**Electron affinity, minimum direct gap and ionisation energy across films that contain sulfur**

The table below lists the electron affinity, minimum direct gap and ionisation energy of 17 films that contain sulfur, calculated with revTPSS in VASP 6.6.1. The crystal structures used here had been relaxed beforehand with PBEsol.

<table>
<tr><th>crystal</th><th>crystal structure</th><th>film</th><th>electron affinity (eV)</th><th>minimum direct gap (eV)</th><th>ionisation energy (eV)</th></tr>
<tr><td>SnSO(001)</td><td>P2_13</td><td>11.5 Å</td><td>5.075</td><td>1.2</td><td>6.3</td></tr>
<tr><td>ZnS(11-20)</td><td>wurtzite</td><td>11.3 Å</td><td>3.344</td><td>2.8</td><td>6.2</td></tr>
<tr><td>TiSnS4(110)</td><td>Imma</td><td>7.5 Å</td><td>5.415</td><td>0.7</td><td>6.1</td></tr>
<tr><td>KCSN(010)</td><td>Pbcm</td><td>9.9 Å</td><td>1.565</td><td>4.5</td><td>6.0</td></tr>
<tr><td>Zn3Cd2Se2S3(11-20)</td><td>R3m</td><td>6.0 Å</td><td>3.649</td><td>2.3</td><td>6.0</td></tr>
<tr><td>CuBS2(110)</td><td>I-42d</td><td>3.5 Å</td><td>3.628</td><td>2.3</td><td>5.9</td></tr>
<tr><td>Zn2SeS(110)</td><td>–</td><td>8 Å, S at the surface</td><td>3.681</td><td>2.2</td><td>5.9</td></tr>
<tr><td>Hg2SeS(11-20)</td><td>P3m1</td><td>8.5 Å</td><td>4.582</td><td>1.0</td><td>5.6</td></tr>
<tr><td>Zn2TeS(11-20)</td><td>R3m</td><td>8.1 Å</td><td>3.426</td><td>2.1</td><td>5.5</td></tr>
<tr><td>Ge5Te2Se2S(010)</td><td>Cm</td><td>4.0 Å</td><td>3.984</td><td>1.1</td><td>4.9</td></tr>
<tr><td>Ge2TeS(11-20)</td><td>R3m</td><td>8.0 Å</td><td>4.050</td><td>0.9</td><td>4.8</td></tr>
<tr><td>GePbSeS(100)</td><td>Pmn2_1</td><td>4.1 Å</td><td>3.537</td><td>1.5</td><td>4.8</td></tr>
<tr><td>BaZnSO(100)</td><td>Cmcm</td><td>5.9 Å</td><td>2.334</td><td>2.3</td><td>4.6</td></tr>
<tr><td>PbS(11-20)</td><td>NiAs type</td><td>8.1 Å</td><td>3.442</td><td>1.1</td><td>4.4</td></tr>
<tr><td>Pb5SeS4(010)</td><td>Immm</td><td>8.9 Å</td><td>3.467</td><td>0.9</td><td>4.4</td></tr>
<tr><td>SnPbSeS(11-20)</td><td>R3m</td><td>6.3 Å</td><td>3.860</td><td>0.7</td><td>4.2</td></tr>
<tr><td>LaSO(110)</td><td>Cmce</td><td>5.4 Å</td><td>1.624</td><td>2.4</td><td>4.0</td></tr>
</table>

Sorting the table by electron affinity shows the minimum direct gap mostly decreasing as the electron affinity increases. Compare SnSO(001) and Pb5SeS4(010). The electron affinity of SnSO(001) (5.075 eV) is larger than that of Pb5SeS4(010) (3.467 eV), but the minimum direct gap of SnSO(001) (1.2 eV) is larger than that of Pb5SeS4(010) (0.9 eV). Likewise, Zn2SeS(110) has a larger electron affinity than PbS(11-20) (3.681 eV and 3.442 eV), and yet the minimum direct gap is larger for Zn2SeS(110), with 2.2 eV as opposed to 1.1 eV for PbS(11-20). For the other crystals the mean minimum direct gap is 2.0 eV, whereas the 3 crystals that contain tin average 0.9 eV.